The Debye temperature and mean nearest-neighbour distance of crystals that contain indium

Calculations with UPET 0.3.1 at the PET-OMat-S level furnish the Debye temperature and mean nearest-neighbour distance of the 12 crystals that contain indium collected in the following table.

| crystal | structure | elastic Debye temperature (K) | mean nearest-neighbour distance (Å) |
|---|---|---|---|
| Li2In5Ag | I4/mmm | 177.4 | 3.1316 |
| AlIn2BiAs2 | Cm | 208.9 | 2.6137 |
| AlGaIn2Sb4 | Pmm2 | 213.2 | 2.7526 |
| AlIn6Sb3As4 | R3m | 216.1 | 2.6982 |
| In3Ni2Ag | Cmmm | 256.0 | 2.6852 |
| CuInS2 | I-42d | 276.5 | 2.3731 |
| AlIn2As2P | Cm | 290.1 | 2.4852 |
| Ga2InAs2P | I-4m2 | 298.6 | 2.4891 |
| InN | rock salt | 466.5 | 2.3570 |
| TiInN2 | P4/mmm | 535.0 | 2.2303 |
| Y2ScInN4 | R-3m | 554.5 | 2.3653 |
| Al3Ga3In2N8 | Pm | 595.5 | 1.9508 |

At 3.1316 Å, the mean nearest-neighbour distance of Li2In5Ag is the largest in the table, whereas that of Al3Ga3In2N8, at 1.9508 Å, is the smallest. In most cases, the crystal with the larger mean nearest-neighbour distance of a given pair is the one with the lower Debye temperature. Compare AlIn6Sb3As4 with AlIn2BiAs2. With 2.6982 Å against 2.6137 Å, AlIn6Sb3As4 has a larger mean nearest-neighbour distance, yet its Debye temperature of 216.1 K is higher than the 208.9 K of AlIn2BiAs2. Although the mean nearest-neighbour distance of CuInS2, 2.3731 Å, is close to that of Y2ScInN4, 2.3653 Å, their Debye temperatures differ markedly, at 276.5 K and 554.5 K.